Calculated with PBE in VASP, the electron affinity and band gap of 10 films with (001) faces that contain oxygen are collected in the table below. The crystal structures had been relaxed with PBEsol before these calculations.

```
crystal	crystal structure	film	electron affinity (eV)	band gap (eV)
LaNbO4(001)	I4_1/a	5.7 Å	2.6	4.205
ZrO2(001)	P2_1/c	10.4 Å	3.4	3.589
Al2Ge2O7(001)	C2/c	9.1 Å	4.5	3.482
HfO2(001)	Pbca	15.1 Å	3.8	3.370
NbAlO4(001)	C2/m	18.5 Å	3.6	3.211
HfTiO4(001)	P2/c	5.0 Å	3.2	2.850
TiO2(001)	P2_1/c	9.9 Å	4.9	2.775
Mg2ZnO3(001)	I4/mmm	12.7 Å	2.3	2.197
SiO2(001)	rutile	4.0 Å	4.9	2.036
Sr2TiO4(001)	I4/mmm	18.8 Å	2.0	2.024
```

Nearly equal in band gap, at 2.036 eV and 2.024 eV, SiO2(001) and Sr2TiO4(001) still differ clearly in electron affinity, at 4.9 eV and 2.0 eV. Across this set, the electron affinity does not follow the band gap in any clear way.